## Sheets that contain sulfur, interlayer binding energy, layer spacing and mean nearest-neighbour distance

The 8 sheets that contain sulfur in the table are listed with their interlayer binding energy, layer spacing and mean nearest-neighbour distance. These were obtained from calculations with PET-OMat-S+D3(BJ) in UPET 0.3.1.

| crystal | form | binding energy of the two layers (J/m²) | layer spacing (Å) | mean nearest-neighbour distance (Å) |
|---|---|---|---|---|
| WSeS | turned 180°, Se over a hollow | 0.51 | 6.2902 | 2.4534 |
| WS2 | parallel, S over S | 0.38 | 6.6044 | 2.4089 |
| Bi2S3 | turned 180°, S over S | 0.17 | 10.1311 | 2.7768 |
| GaInTeS | parallel, S over Ga | 0.31 | 8.1003 | 2.6041 |
| GaInS2 | parallel, S over S | 0.19 | 8.5228 | 2.4459 |
| GeSeS | turned 180°, S over Ge | 0.33 | 5.9302 | 2.4790 |
| Bi2Se2S | parallel, Se over Se | 0.18 | 10.3911 | 2.8734 |
| MoS2 | parallel, S over a hollow | 0.47 | 6.1052 | 2.3984 |

Crystals with a larger mean nearest-neighbour distance mostly have a lower interlayer binding energy. WSeS and WS2 run against this tendency. WSeS has the larger mean nearest-neighbour distance, 2.4534 Å against 2.4089 Å, but its interlayer binding energy, 0.51 J/m², is higher than the 0.38 J/m² of WS2. Compare WSeS and GaInS2: mean nearest-neighbour distance 2.4534 Å and 2.4459 Å, interlayer binding energy 0.51 J/m² and 0.19 J/m². The first pair is close, the second is not. Highest value of mean nearest-neighbour distance: Bi2Se2S, 2.8734 Å. Lowest value: MoS2, 2.3984 Å.